## Computed volume per atom, density and band gap, crystals of three elements

Scope: 6 crystals of three elements. Quantities: volume per atom, density and band gap. Method: LDA, run in CP2K.

| crystal | structure | volume per atom (Å³) | density (g/cm³) | band gap (eV) |
|---|---|---|---|---|
| Si5Ge2Sn3 | Cm | 23.418 | 4.6 | 0.000 |
| LaZrBr2 | R3m | 27.859 | 5.8 | 0.000 |
| Co2GeP | P-6m2 | 12.043 | 7.6 | 0.000 |
| Pb5Te3Se2 | C2/m | 30.070 | 8.7 | 0.251 |
| MoSeS | C2/m | 18.379 | 6.2 | 0.726 |
| GeSiC2 | P-6m2 | 14.429 | 3.6 | 1.382 |

In this table, the band gap and the density show no clear relation.

Band gaps calculated with LDA are usually smaller than measured ones.